For 15 crystals that contain gallium, the mean nearest-neighbour distance and density come from calculations with revPBE in GPAW. The table collects them. The mean atomic mass is not a result of the calculations. It follows from the formula.

\begin{tabular}{lrrr}
\hline
crystal & mean atomic mass (u) & mean nearest-neighbour distance (Å) & density (g/cm³) \\
\hline
AlGa3Sb4 (P3m1) & 90.4 & 2.709 & 4.9 \\
Al2GaSb2As (Imm2) & 73.7 & 2.578 & 4.3 \\
GaAs (wurtzite) & 72.3 & 2.512 & 4.9 \\
Ga8As3P5 (Pm) & 58.6 & 2.431 & 4.3 \\
Al2GaAsP2 (Imm2) & 43.4 & 2.417 & 3.2 \\
GaNi2 (P6\_3/mmc) & 62.4 & 2.414 & 8.5 \\
GaAlP2 (P-4m2) & 39.7 & 2.401 & 3.1 \\
Al3GaP4 (P-43m) & 34.3 & 2.400 & 2.7 \\
GaIn3N4 (Pm) & 58.8 & 2.096 & 6.4 \\
ScAlGaN3 (I4mm) & 30.6 & 2.065 & 5.0 \\
NbGaC2 (P3m1) & 46.7 & 2.041 & 5.5 \\
AlGaIn2N4 (Pm) & 47.8 & 2.000 & 5.8 \\
Ga2O3 (R-3c) & 37.5 & 1.988 & 6.0 \\
GaAlN2 (P3m1) & 31.2 & 1.942 & 4.5 \\
GaBPN (P3m1) & 31.4 & 1.797 & 4.2 \\
\hline
\end{tabular}

The largest mean nearest-neighbour distance belongs to AlGa3Sb4, at 2.709 Å. The smallest belongs to GaBPN, at 1.797 Å. The mean nearest-neighbour distance and the mean atomic mass tend to rise together. A larger mean nearest-neighbour distance usually comes with a higher mean atomic mass. Al2GaAsP2 and GaIn3N4 break the tendency. With 2.417 Å, Al2GaAsP2 has a larger mean nearest-neighbour distance than GaIn3N4, which has 2.096 Å. Yet the mean atomic mass of Al2GaAsP2, 43.4 u, is lower than that of GaIn3N4, 58.8 u.